We used VASP with PBE to calculate the defect formation energy and density of states near the Fermi level of 9 niobium vacancies. The table shows what came out.

```json
[
  {"crystal": "Nb2CrB2", "crystal structure": "P4/mbm", "defect": "Nb vacancy, cell of 29 atoms", "defect formation energy (eV)": 5.503, "DOS within 0.4 eV of the Fermi level (states/eV per atom)": 0.48},
  {"crystal": "Nb2CrWN2", "crystal structure": "P4mm", "defect": "Nb vacancy (site 2 of 2), cell of 23 atoms", "defect formation energy (eV)": 3.093, "DOS within 0.4 eV of the Fermi level (states/eV per atom)": 0.46},
  {"crystal": "TaNb3C4", "crystal structure": "Pm-3m", "defect": "Nb vacancy, cell of 31 atoms", "defect formation energy (eV)": 4.544, "DOS within 0.4 eV of the Fermi level (states/eV per atom)": 0.34},
  {"crystal": "NbW", "crystal structure": "Cmmm", "defect": "Nb vacancy, cell of 31 atoms", "defect formation energy (eV)": 3.533, "DOS within 0.4 eV of the Fermi level (states/eV per atom)": 0.73},
  {"crystal": "Nb5CN4", "crystal structure": "I4/m", "defect": "Nb vacancy (next to 1 C and 5 N), cell of 29 atoms", "defect formation energy (eV)": 0.835, "DOS within 0.4 eV of the Fermi level (states/eV per atom)": 0.35},
  {"crystal": "TiNb2Mo2N5", "crystal structure": "P3m1", "defect": "Nb vacancy (site 1 of 2), cell of 39 atoms", "defect formation energy (eV)": 2.624, "DOS within 0.4 eV of the Fermi level (states/eV per atom)": 0.40},
  {"crystal": "Nb2AsP", "crystal structure": "Imm2", "defect": "Nb vacancy (next to 4 As and 2 P), +2% biaxial strain in the (001) plane, cell of 35 atoms", "defect formation energy (eV)": 3.775, "DOS within 0.4 eV of the Fermi level (states/eV per atom)": 0.45},
  {"crystal": "NbWB4", "crystal structure": "P-6m2", "defect": "Nb vacancy, cell of 47 atoms", "defect formation energy (eV)": 4.580, "DOS within 0.4 eV of the Fermi level (states/eV per atom)": 0.24},
  {"crystal": "Hf2Nb3WN6", "crystal structure": "P3m1", "defect": "Nb vacancy (site 2 of 3), cell of 47 atoms", "defect formation energy (eV)": 1.163, "DOS within 0.4 eV of the Fermi level (states/eV per atom)": 0.36}
]
```

The highest density of states near the Fermi level we found belongs to the Nb vacancy in NbW, at 0.73 states/eV per atom. The lowest belongs to the Nb vacancy in NbWB4, at 0.24 states/eV per atom. In this table we could not see any clear relation between the density of states near the Fermi level and the defect formation energy. The defect energies are for neutral defects, where atoms are exchanged with the pure elements.